**Table of mean nearest-neighbour distance and ionisation energy for films with (001) faces**

Table lists 11 films with (001) faces with mean nearest-neighbour distance and ionisation energy, calculated with r2SCAN+D3(BJ)-ATM in the unnamed code.

```
crystal            crystal structure                     film  mean nearest-neighbour distance (Å)  ionisation energy (eV)
Li2TiF6(001)                P4_2/mnm                    4.5 Å                                 1.88                   8.894
CaSO4(001)                      Cmcm                   10.5 Å                                 1.62                   7.451
NbGaO4(001)                     P2/c                    4.9 Å                                 1.85                   7.332
TaAlO4(001)                     C2/m                   18.4 Å                                 1.86                   7.175
LaBiO4(001)                     C2/c                   10.3 Å                                 2.13                   5.926
LaScO3(001)                     Pnma                   11.3 Å                                 2.12                   5.804
Zr5Si5Se4O16(001)                  –  13 Å, Se at the surface                                 1.81                   4.986
ScN(001)                   rock salt                   11.3 Å                                 2.20                   3.663
YSc2N3(001)                     Cmcm                   11.7 Å                                 2.21                   3.384
Mg4VO5(001)                     I4/m                    8.5 Å                                 2.08                   1.837
Cs2O(001)                       Pnnm                   10.5 Å                                 2.82                   1.618
```

Cs2O(001) has the largest mean nearest-neighbour distance in the table, 2.82 Å. CaSO4(001) has the smallest, 1.62 Å. Crystals with a larger mean nearest-neighbour distance mostly have a lower ionisation energy. Li2TiF6(001) and Zr5Si5Se4O16(001) go against the trend. Mean nearest-neighbour distance: 1.88 Å and 1.81 Å. Ionisation energy: 8.894 eV and 4.986 eV, so the ionisation energy of Li2TiF6(001) is higher. LaScO3(001) and Mg4VO5(001) match closely in mean nearest-neighbour distance (2.12 Å vs 2.08 Å) while differing in ionisation energy (5.804 eV vs 1.837 eV).